### Minimum direct gap and electron affinity calculated for films that contain tellurium

For 6 films that contain tellurium, the minimum direct gap and electron affinity were obtained from optB88-vdW calculations carried out in VASP, and the results are compiled below. The crystal structures had been relaxed beforehand with PBEsol.

| crystal | crystal structure | film | minimum direct gap (eV) | electron affinity (eV) |
|---|---|---|---|---|
| Cs2TeCl6(111) | Fm-3m | 18.1 Å | 2.75 | 3.61 |
| Ge5Te2Se2S(010) | Cm | 4.0 Å | 1.39 | 3.83 |
| GeSnTeSe(010) | R3m | 4.2 Å | 0.89 | 4.09 |
| Sn2TeS(010) | Cm | 8.5 Å | 0.79 | 4.05 |
| LaSbTe(101) | P4/nmm | 7.9 Å | 0.35 | 4.90 |
| Os3Te2Se4(001) | – | 9 Å, Te at the surface | 0.27 | 4.55 |

- Crystals with a larger minimum direct gap tend to show a smaller electron affinity.
- This tendency is not followed by GeSnTeSe(010) and Sn2TeS(010). Although the minimum direct gap of GeSnTeSe(010) is larger (0.89 eV against 0.79 eV), its electron affinity of 4.09 eV is larger than the 4.05 eV of Sn2TeS(010).
- The largest electron affinity is found for LaSbTe(101) (4.90 eV), the smallest for Cs2TeCl6(111) (3.61 eV).